Crystals of four elements: calculated effective hole masses

The effective hole masses shown in the table for 14 crystals of four elements are not measured but computed, using PBE+D3(BJ) as implemented in GPAW 26.7.0. The structures used here were not relaxed with the same method but had been relaxed beforehand with PBEsol. The mean atomic mass given in the table is not a result of the calculations but follows directly from the chemical formula.

| crystal | structure | mean atomic mass (u) | hole mass (mₑ) |
|---|---|---|---|
| Sb2SeSI2 | Pmn2_1 | 101.4 | 0.754 |
| Al3GaBiSb3 | Pmm2 | 90.6 | 0.100 |
| MgZnCd2Se4 | Amm2 | 78.8 | 0.253 |
| Al3GaSb3As | Cm | 73.9 | 0.138 |
| KTl2AsO4 | I-42m | 73.3 | 0.396 |
| Al3GaSb2As2 | Pmm2 | 68.0 | 0.152 |
| Al3Ga3As5P | Cm | 58.0 | 0.181 |
| Al2InAsP2 | I-4m2 | 50.9 | 0.249 |
| Al2Ga3InP6 | P-4m2 | 47.0 | 0.265 |
| Al3Ga3AsP5 | Cm | 43.3 | 0.270 |
| MgZnSn2O6 | R3 | 42.3 | 2.043 |
| GaCu2BS4 | I-4 | 42.0 | 0.869 |
| SiGe2SnO8 | Immm | 35.0 | 1.359 |
| ZnCdC2O6 | R-3 | 29.8 | 1.720 |

On the whole, the mean atomic mass and the effective hole mass move in opposite directions: where the mean atomic mass is higher, the effective hole mass is mostly smaller, with some exceptions. Sb2SeSI2 and Al3Ga3As5P run against this tendency. Sb2SeSI2 has the higher mean atomic mass (101.4 u against 58.0 u), while its effective hole mass of 0.754 mₑ is larger than the 0.181 mₑ of Al3Ga3As5P. Likewise, MgZnCd2Se4 has a higher mean atomic mass than Al3GaSb2As2, at 78.8 u compared with 68.0 u, and yet the effective hole mass of MgZnCd2Se4 (0.253 mₑ) is larger than that of Al3GaSb2As2 (0.152 mₑ). A close similarity in mean atomic mass does not guarantee one in effective hole mass. MgZnSn2O6 (42.3 u) and GaCu2BS4 (42.0 u) are a case in point, with an effective hole mass of 2.043 mₑ and 0.869 mₑ. These calculations cannot tell us whether each of the crystals can be made, and some of them have so far existed only on paper.